### Computed electronic permittivity and lattice parameter a for crystals of space group Pm-3m that contain bromine

The table below lists the electronic permittivity and lattice parameter a of 8 crystals of space group Pm-3m that contain bromine, all calculated with PBE in VASP.

| crystal | electronic relative permittivity | a (Å) |
|---|---|---|
| NaLi3Br4 | 3.2 | 5.669 |
| Ag4BrCl3 | 5.2 | 5.669 |
| Na4Br3Cl | 2.7 | 5.946 |
| Ag4Br3Cl | 5.6 | 5.786 |
| Na3LiBr4 | 2.9 | 5.928 |
| Na4BrCl3 | 2.6 | 5.777 |
| Na4Br3F | 2.6 | 5.826 |
| Ba3CaBr8 | 3.3 | 7.622 |

Comparing the electronic permittivity with the lattice parameter a, no clear trend emerges across these crystals.